The table below lists the Young's modulus and elastic constant C44 of 20 crystals of two elements. I calculated all values with PET-MAD-S 1.6 in UPET.

| crystal | structure | Young's modulus (GPa) | C44 (GPa) |
|---|---|---|---|
| AlN | rock salt | 468.78 | 288.3 |
| InAg3 | Cu3Au type | 56.95 | 31.2 |
| YAl | CsCl type | 95.83 | 61.4 |
| Ta7Ir | Pm-3 | 201.28 | 67.0 |
| CuS | zinc blende | 63.69 | 31.5 |
| LiPb | P4/mmm | 28.18 | 11.3 |
| TaNb7 | I4/mmm | 38.62 | 9.2 |
| GeS | rock salt | 89.74 | 21.3 |
| CuSn | NiAs type | 18.50 | 8.8 |
| CdSe | P3_221 | 50.21 | 19.4 |
| FeS2 | Pa-3 | 293.64 | 106.3 |
| TiRu2 | I4_1/amd | 123.22 | 84.3 |
| TaN | NiAs type | 458.37 | 192.1 |
| YP | rock salt | 143.95 | 45.0 |
| Au2O | Pn-3m | 1.41 | 0.8 |
| SiPb3 | P3m1 | 35.51 | 11.9 |
| Ge3N4 | P31c | 247.51 | 91.5 |
| CuTe | zinc blende | 40.98 | 19.3 |
| NbPd | P4/nmm | 92.94 | 70.4 |
| InP | wurtzite | 77.51 | 24.5 |

Crystals with a higher Young's modulus mostly have a higher elastic constant C44 as well. YP and NbPd go against this: with 143.95 GPa against 92.94 GPa, YP has the higher Young's modulus, while its elastic constant C44 (45.0 GPa) is lower than that of NbPd (70.4 GPa). If I take the 3 crystals that contain nitrogen, their Young's moduli average 391.55 GPa. For the rest of the table the average is 85.42 GPa.